**Maximum zone-centre phonon frequency without LO shift and effective hole mass for a set of crystals that contain phosphorus**

The following table gathers 10 crystals that contain phosphorus, together with their maximum zone-centre phonon frequency without LO shift and effective hole mass as calculated at the LDA level in CP2K 2026.2.

```
crystal       structure  max. phonon at Γ, no LO shift (cm⁻¹)  hole mass (mₑ)
GaBPN             P-6m2                                 987.5           0.216
B6P                R-3m                                1069.2           0.757
ScAlP2             P3m1                                 394.2           2.167
Al4SbAs2P          P3m1                                 426.8           0.276
Al3AsP2            Imm2                                 440.2           0.346
Al2Ga2SbP3           Pm                                 440.7           0.302
B2PN              P-6m2                                1372.5           0.097
InP         zinc blende                                 307.0           0.101
Al2AsP           Pmn2_1                                 435.1           0.445
In2PBr              R3m                                 340.9           0.578
```

A plot of the maximum zone-centre phonon frequency without LO shift against the effective hole mass would show the points scattered without a clear trend.